We compute the volume per atom and density of 12 crystals of the CdI2 type with optB86b-vdW, using VASP, and collect the results in the table below. The mean atomic mass does not come from the calculations but follows directly from the formula.

| crystal | mean atomic mass (u) | volume per atom (Å³) | density (g/cm³) |
|---|---|---|---|
| PtTe2 | 150 | 25.0 | 9.97 |
| TaSe2 | 113 | 21.8 | 8.59 |
| PdTe2 | 121 | 24.6 | 8.12 |
| HfTe2 | 145 | 29.7 | 8.08 |
| PtS2 | 86 | 18.2 | 7.86 |
| TaS2 | 82 | 19.2 | 7.07 |
| HfS2 | 81 | 22.0 | 6.10 |
| SnSe2 | 92 | 26.3 | 5.83 |
| FeI2 | 103 | 30.4 | 5.64 |
| ZrSe2 | 83 | 25.2 | 5.48 |
| MgI2 | 93 | 34.1 | 4.51 |
| SnS2 | 61 | 23.1 | 4.38 |

A higher mean atomic mass mostly goes with a higher density in this set. One exception is MgI2: its mean atomic mass is higher than that of TaS2 (93 u against 82 u), yet its density is lower (4.51 g/cm³ against 7.07 g/cm³). Density is the mean atomic mass divided by the volume per atom. In MgI2 each atom occupies 34.1 Å³, against 19.2 Å³ in TaS2, and this more than compensates for the heavier atoms, so MgI2 is the less dense crystal. PtTe2 has the highest density in the table (9.97 g/cm³), and SnS2 has the lowest density (4.38 g/cm³). Averaged over the 3 crystals that contain tellurium, the density is 8.72 g/cm³. The other crystals give a mean of 6.16 g/cm³.